Each row is one of 8 antimony-doped crystals. The columns give the distance to the site's neighbours, change in volume per atom and substitution energy. These are calculated values, obtained with PET-MAD-S 1.6 in UPET 0.3.1.

| crystal | crystal structure | defect | mean distance to neighbours (Å) | change in volume (%) | substitution energy (eV) |
|---|---|---|---|---|---|
| Hf2TaNbN4 | P3m1 | Sb-doped, cell of 32 atoms | 2.3637 | 2.4 | 5.96 |
| LiTaO3 | R3c | Sb-doped, cell of 70 atoms | 1.9858 | -0.2 | 5.66 |
| InN | wurtzite | Sb-doped, cell of 36 atoms | 2.6081 | 5.1 | 2.83 |
| BeSnAs2 | R3m | Sb-doped, cell of 28 atoms | 2.6082 | 0.2 | 0.95 |
| SnPbTe2 | P4/mmm | Sb-doped, cell of 32 atoms | 3.1325 | -0.7 | 0.80 |
| Si3Ge | Cm | Sb-doped, cell of 24 atoms | 2.5730 | 2.5 | 0.76 |
| SiGe3 | R3m | Sb-doped, cell of 28 atoms | 2.6294 | 2.1 | 0.73 |
| Ru | hcp | Sb-doped, cell of 36 atoms | 2.7466 | 1.4 | 0.63 |

In most cases, the substitution energy is lower where the distance to the site's neighbours is larger. This is a tendency, not a rule. Sb-doped BeSnAs2 is an exception. Its distance to the site's neighbours is larger than that of Sb-doped Si3Ge (2.6082 Å against 2.5730 Å). Yet its substitution energy is higher: 0.95 eV against 0.76 eV.

Sb-doped SnPbTe2 and Sb-doped SiGe3 are another exception. Sb-doped SnPbTe2 has the larger distance to the site's neighbours (3.1325 Å against 2.6294 Å), but its substitution energy is higher: 0.80 eV against 0.73 eV. Sb-doped Hf2TaNbN4 has the highest substitution energy in the table, 5.96 eV. Sb-doped Ru has the lowest substitution energy, 0.63 eV.

The defects listed have no charge. Their energies use the pure elements as the source and sink of atoms.